## Calculated surface energy and mean nearest-neighbour distance of films with (101) faces

We calculated the surface energy and mean nearest-neighbour distance of 10 films with (101) faces with PET-MAD-S 1.6 in UPET, and the table summarizes the results.

| crystal | crystal structure | film | surface energy (J/m²) | mean nearest-neighbour distance (Å) |
|---|---|---|---|---|
| WMoSi4(101) | P4/mmm | 8.9 Å | 2.374 | 2.5482 |
| KInTe2(101) | I4/mcm | 11.3 Å | 0.365 | 2.9619 |
| Al2Cu(101) | I4/mcm | 3.8 Å | 1.250 | 2.4574 |
| TiO2(101) | rutile | 7.5 Å | 1.391 | 1.8547 |
| TiAl(101) | P4/mmm | 9.2 Å | 1.868 | 2.7989 |
| Th2Cu(101) | I4/mcm | 6.7 Å | 1.307 | 2.8331 |
| TlNi2S2(101) | I4/mmm | 7.1 Å | 0.435 | 2.3552 |
| PdPb2(101) | I4/mcm | 4.5 Å | 0.552 | 2.7720 |
| CuO(101) | P4_2/mmc | 10.1 Å | 0.814 | 1.8671 |
| In2CdSe4(101) | I-42m | 10.6 Å | 0.480 | 2.5422 |

Looking at the surface energy column, the largest value is 2.374 J/m² for WMoSi4(101) and the smallest is 0.365 J/m² for KInTe2(101). We see no clear trend connecting the mean nearest-neighbour distance to the surface energy here.